### Survey of maximum zone-centre phonon frequency without LO shift, density and minimum direct gap in crystals that contain hydrogen

Using VASP with PBE, we computed the maximum zone-centre phonon frequency without LO shift, density and minimum direct gap for a set of 19 crystals that contain hydrogen, listed in the table that follows.

```
crystal,"max. phonon at Γ, no LO shift (cm⁻¹)",density (g/cm³),minimum direct gap (eV)
NaHO (Cmcm),3716.57,2.0,2.85
AsH4F (P6_3mc),3277.25,1.0,4.91
CsPH2O4 (P2_1),2736.93,3.1,5.19
CdHSeCl (P6_3mc),2318.23,3.9,1.69
Ba2H3Se6N (P-62m),2264.98,4.2,0.60
BeH2 (P3_121),2058.19,0.8,6.23
Ag2HBr (P4/nmm),1597.89,6.2,1.25
NaHF2 (R-3m),1567.90,2.1,6.99
HfTeH2O6 (R-3),1310.91,7.2,2.61
HfWH2O6 (R-3),1277.18,8.3,2.56
HfMoH2O6 (R-3),1268.67,6.7,1.96
CaGaSnH (P3m1),1221.96,4.6,0.71
CsCaH3 (cubic perovskite),969.75,3.0,3.15
CaHBr (P6_3/mmc),951.54,3.4,3.50
Li4AsH (I4_1/a),928.81,1.9,1.41
BaHCl (P4/nmm),862.18,4.1,3.46
Rb3NaH4 (Pmmm),781.09,2.4,2.39
CsNaHI (P4mm),760.23,3.1,3.45
KH (rock salt),438.10,1.4,3.43
```

We see no clear connection between the minimum direct gap and the maximum zone-centre phonon frequency without LO shift across these crystals. The highest maximum zone-centre phonon frequency without LO shift belongs to NaHO and the lowest maximum zone-centre phonon frequency without LO shift to KH, with 3716.57 cm⁻¹ and 438.10 cm⁻¹ respectively.